**Table of volume per atom, band gap and elastic constant C11 for crystals that contain tellurium**

The volume per atom, band gap and elastic constant C11 of 13 crystals that contain tellurium were calculated with LDA, using GPAW 26.7.0, and are collected in the table. Bear in mind that LDA usually gives band gaps below the measured values.

```
crystal        structure  volume per atom (Å³)  band gap (eV)  C11 (GPa)
ZnHg2Te3           I-4m2                  31.0            0.0         78
Cu3SbTe4           P-43m                  23.0            0.0         88
HgCdTe2            P-4m2                  32.9            0.0         72
ZnTe           rock salt                  21.8            0.0        131
HgTe         zinc blende                  33.2            0.0         59
MgHg2Te3            P3m1                  32.9            0.0         68
MgHg2Te3           I-4m2                  32.9            0.2         69
Ga2TeSe           P6_3mc                  26.2            0.3         86
MgZnCd2Te4           I-4                  30.9            1.2         60
Na2Mg3Te4          P-43m                  32.0            2.1         42
K2Te        antifluorite                  41.4            2.2         27
Rb2TeCl6           Fm-3m                  26.6            2.2         33
Cs2TeCl6           Fm-3m                  28.1            2.3         29
```

The extremes of elastic constant C11 are ZnTe with 131 GPa and K2Te with 27 GPa. There is a general tendency for the elastic constant C11 to decrease as the band gap increases. Compare Ga2TeSe with HgTe: the band gap is 0.3 eV and 0.0 eV respectively, so Ga2TeSe has the larger band gap, yet its elastic constant C11 is higher (86 GPa against 59 GPa). Splitting the table, the 3 crystals that contain zinc average 90 GPa in elastic constant C11, while the others average 57 GPa.